Here you'll find 14 crystals that contain silicon. For each, the Poisson's ratio, Young's modulus and volume per atom were calculated with SevenNet-l3i5 in SevenNet.

| crystal | structure | Poisson's ratio | Young's modulus (GPa) | volume per atom (Å³) |
|---|---|---|---|---|
| Mg3SiO5 | P4/nmm | 0.2731 | 185 | 10.8 |
| MnSi | CsCl type | 0.3282 | 168 | 11.2 |
| Hf2SiSnO8 | Pmmm | 0.3109 | 254 | 11.6 |
| Lu2Si2O7 | C2/m | 0.3087 | 174 | 12.7 |
| CoNiPt2Si4 | Pm | 0.3704 | 134 | 13.6 |
| NbIr2MoSi2 | Pmc2_1 | 0.3683 | 175 | 14.8 |
| Sr4MgCdSi4O14 | P-4 | 0.3131 | 90 | 14.8 |
| Hf3CoNiSi3 | Cmc2_1 | 0.3309 | 182 | 15.3 |
| PdPtSiGe | Pm | 0.4043 | 81 | 16.1 |
| CuSi2P3 | Imm2 | 0.3109 | 100 | 17.8 |
| TiSiO4 | F-43m | 0.3928 | 68 | 21.0 |
| Si2Ge3Sn2C | Cmm2 | 0.3358 | 68 | 22.0 |
| Si3Ge7 | Imm2 | 0.2963 | 91 | 22.6 |
| Na4SiGeS5O | Cm | 0.3267 | 28 | 23.4 |

At 23.4 Å³, the volume per atom of Na4SiGeS5O is the largest volume per atom here. The smallest volume per atom is that of Mg3SiO5, at 10.8 Å³. Crystals with a larger volume per atom tend to have a lower Young's modulus. Not every pair fits. The volume per atom of Hf3CoNiSi3 is larger than that of MnSi (15.3 Å³ against 11.2 Å³), and still the Young's modulus of Hf3CoNiSi3 is higher (182 GPa against 168 GPa). For the 4 crystals that contain germanium, the mean volume per atom comes to 21.0 Å³. The remaining crystals average 14.4 Å³.